The maximum gap near the Fermi level, maximum atomic spin moment and distance to the site's neighbours of 10 point defects in crystals that contain calcium were computed at the PBE level with the unnamed code. The table below gives the results.

\begin{tabular}{lrrrrr}
\hline
crystal & crystal structure & defect & max. gap near the Fermi level (eV) & max. spin moment of an atom (μB) & mean distance to neighbours (Å) \\
\hline
Ca2NbBiO6 & Amm2 & W-doped, cell of 40 atoms & 2.3 & 0.2 & 1.833 \\
BaSrCa2N2Cl2 & R3m & Se-doped, cell of 32 atoms & 1.9 & 0.3 & 3.009 \\
CaSb2O6 & P-31m & Ge-doped, cell of 72 atoms & 2.6 & 0.1 & 1.934 \\
CsCaCl3 & Cmmm & 16.7\% Y, −1.5\% biaxial strain in the (110) plane & 5.1 & 0.3 & 2.702 \\
CaMnF4 & I4/mcm & In-doped, cell of 24 atoms & 1.5 & 4.1 & 2.459 \\
Ca3PbF8 & P4/mmm & Au-doped, cell of 48 atoms & 3.5 & 0.6 & 2.456 \\
RbCa2AsSe & I-4m2 & P-doped, cell of 25 atoms & 0.2 & 0.4 & 2.756 \\
SrCa2F6 & I4/mmm & 10\% In & 3.6 & 0.3 & 2.471 \\
CaClF & P6\_3/mmc & Sc-doped, cell of 24 atoms & 5.1 & 0.5 & 2.136 \\
Ca2CdHgS4 & P3m1 & P-doped, cell of 32 atoms & 0.2 & 0.4 & 2.679 \\
\hline
\end{tabular}

Across the entries, the maximum gap near the Fermi level and the maximum atomic spin moment varied without a clear pattern between them. In-doped CaMnF4 had the largest maximum atomic spin moment, at 4.1 μB, and Ge-doped CaSb2O6 the smallest, at 0.1 μB.